Included here are 11 films with (010) faces, each with its mean nearest-neighbour distance, band gap, electron affinity and surface energy. The calculations were carried out in GPAW 26.7.0 at the PBEsol level.

| crystal | crystal structure | film | mean nearest-neighbour distance (Å) | band gap (eV) | electron affinity (eV) | surface energy (J/m²) |
|---|---|---|---|---|---|---|
| PbF2(010) | Pnma | 9.6 Å | 2.3636 | 4.13 | 1.963 | 0.331 |
| Ag2S(010) | Cmcm | 10.4 Å | 2.3968 | 1.12 | 4.621 | 0.236 |
| MnZnCdTe3(010) | Imm2 | 6.6 Å | 2.6545 | 0.15 | 4.472 | 0.362 |
| Al4As3P(010) | Cm | 6.0 Å | 2.3985 | 0.99 | 4.542 | 0.818 |
| BaS2(010) | C2/c | 4.7 Å | 2.4098 | 1.89 | 3.312 | 0.452 |
| YTlBr4(010) | Cmmm | 5.2 Å | 2.8427 | 3.23 | 3.217 | 0.040 |
| Zn2CdHgS4(010) | Cm | 3.9 Å | 2.2959 | 2.41 | 3.767 | 0.290 |
| TiSiO4(010) | Cmmm | 9.4 Å | 1.8261 | 0.58 | 6.802 | 1.271 |
| Sr3P4(010) | Fdd2 | 12.9 Å | 2.5748 | 0.91 | 2.403 | 0.601 |
| ZrHfS4(010) | P2_1/m | 5.6 Å | 2.4767 | 0.70 | 4.321 | 1.089 |
| Al2Ga3Sb4As(010) | Cm | 4.3 Å | 2.5393 | 1.25 | 3.802 | 0.503 |

Of the crystals listed, PbF2(010) has the smallest electron affinity (1.963 eV) and TiSiO4(010) the largest (6.802 eV). In most cases, the entries with a larger band gap are those with a smaller electron affinity. One counter-example is Ag2S(010), whose band gap of 1.12 eV is larger than the 0.70 eV of ZrHfS4(010). Even so, its electron affinity is larger, at 4.621 eV compared with 4.321 eV.